**A look at c-axis lattice thermal conductivity at 300 K, density, minimum optical phonon frequency and formation energy in crystals that contain arsenic**

Here are 14 crystals that contain arsenic, each with its c-axis lattice thermal conductivity at 300 K, density, minimum optical phonon frequency and formation energy. The numbers come from calculations with PET-OMat-S, run in UPET.

| crystal | c-axis lattice thermal conductivity at 300 K (W/(m K)) | density (g/cm³) | min. optical phonon at Γ (cm⁻¹) | formation energy (eV/atom) |
|---|---|---|---|---|
| In2SbAs (P3m1) | 8 | 5.342 | 33 | -0.15 |
| ZnSnAs2 (P-4m2) | 14 | 5.271 | 60 | -0.19 |
| In7As6P (R3m) | 18 | 5.217 | 25 | -0.23 |
| In5SbAs3P (R3m) | 6 | 5.211 | 27 | -0.19 |
| B5SbAs3P (R3m) | 73 | 4.976 | 82 | 0.06 |
| AlGa2In2As5 (I-4m2) | 10 | 4.927 | 46 | -0.31 |
| Al2Ga3As5 (R3m) | 20 | 4.467 | 43 | -0.39 |
| GaAlAs2 (R3m) | 30 | 4.323 | 64 | -0.41 |
| AlGa2AsP2 (I-4m2) | 19 | 3.853 | 82 | -0.45 |
| Al4CdAs4S (R3m) | 8 | 3.826 | 41 | -0.53 |
| Al4SbAs2P (R3m) | 15 | 3.496 | 47 | -0.39 |
| Al6AsN5 (P31m) | 41 | 3.487 | 167 | -1.13 |
| Al7Sb2As2P3 (R3m) | 10 | 3.328 | 36 | -0.39 |
| Al4As3P (R3m) | 35 | 3.304 | 60 | -0.51 |

There is a clear tendency here. The minimum optical phonon frequency is usually higher when the c-axis lattice thermal conductivity at 300 K is higher. Compare In7As6P with Al4CdAs4S. The c-axis lattice thermal conductivity at 300 K is 18 W/(m K) for In7As6P and 8 W/(m K) for Al4CdAs4S. The minimum optical phonon frequency is 25 cm⁻¹ for In7As6P and 41 cm⁻¹ for Al4CdAs4S. So In7As6P has the higher c-axis lattice thermal conductivity at 300 K but the lower minimum optical phonon frequency. Split the table in two. The 4 crystals that contain indium average 10 W/(m K) in c-axis lattice thermal conductivity at 300 K, and the remaining ones average 26 W/(m K). The c-axis lattice thermal conductivity at 300 K spans a range from 6 W/(m K) for In5SbAs3P to 73 W/(m K) for B5SbAs3P.